We report the ionisation energy, electron affinity and minimum direct gap of 10 films with (11-20) faces. All values were computed with r2SCAN in VASP. All structures had been relaxed with PBE before these calculations.

```
crystal             crystal structure             film  ionisation energy (eV)  electron affinity (eV)  minimum direct gap (eV)
Zn4CdSe5(11-20)                   R3m            6.2 Å                    5.98                    3.78                      2.2
Ga5As3P2(11-20)                   R3m            4.0 Å                    5.62                    3.65                      2.2
ZnSiN2(11-20)                     R3m            9.3 Å                    5.57                    4.12                      1.5
Al3Ga2SbAs4(11-20)                R3m            8.2 Å                    5.30                    4.06                      1.6
AlBAs2(11-20)                     R3m            9.3 Å                    5.15                    4.48                      1.1
AlIn2Sb2As(11-20)                P3m1            9.0 Å                    5.02                    3.85                      1.3
Ga2InSb2As(11-20)                P3m1            8.8 Å                    4.92                    3.93                      1.0
B2PN(11-20)                      P3m1            8.7 Å                    4.85                    3.74                      1.3
SiGe5(11-20)                     P3m1  8.1 Å, H-capped                    4.68                    3.35                      1.5
CaGa2As2(11-20)                  R-3m            8.1 Å                    3.86                    3.37                      0.5
```

We observe a positive trend between the ionisation energy and the minimum direct gap. Exceptions may occur. AlBAs2(11-20) and SiGe5(11-20) run against this trend. AlBAs2(11-20) has the higher ionisation energy (5.15 eV against 4.68 eV). Yet its minimum direct gap is smaller (1.1 eV against 1.5 eV). The ionisation energy barely separates Ga5As3P2(11-20) (5.62 eV) from ZnSiN2(11-20) (5.57 eV). The minimum direct gap does, with 2.2 eV against 1.5 eV.